Point defects in crystals that contain nitrogen: distance to the site's neighbours and change in volume per atom

Here are the calculated distance to the site's neighbours and change in volume per atom of 7 point defects in crystals that contain nitrogen. Method: PET-OMat-S, run in UPET 0.3.1.

```
crystal    crystal structure                      defect  mean distance to neighbours (Å)  change in volume (%)
Hf2CN                   R-3m                      25% Ti                            2.223                  -4.3
ZrHf3N4                Pm-3m                     6.25% C                            2.253                   0.6
ScAl6GaN8               C2/m                     4.17% C                            2.047                   0.6
WMoN2                 Pmc2_1                      25% Ta                            2.207                   0.7
Si3N4                 P6_3/m  Cr-doped, cell of 28 atoms                            1.839                   1.7
GaAlN2                  P3m1  Pb-doped, cell of 36 atoms                            2.173                   2.8
ZnCN2                  I-42d  Se-doped, cell of 32 atoms                            1.779                   5.2
```

- In most cases, the crystal with the larger distance to the site's neighbours has the smaller change in volume per atom.
- Compare WMoN2 with 25% Ta and ScAl6GaN8 with 4.17% C. WMoN2 with 25% Ta has a larger distance to the site's neighbours (2.207 Å, against 2.047 Å for ScAl6GaN8 with 4.17% C), but a larger change in volume per atom (0.7 %, against 0.6 %).
- Hf2CN with 25% Ti and WMoN2 with 25% Ta have nearly the same distance to the site's neighbours (2.223 Å and 2.207 Å). Their change in volume per atom differs clearly: -4.3 % against 0.7 %.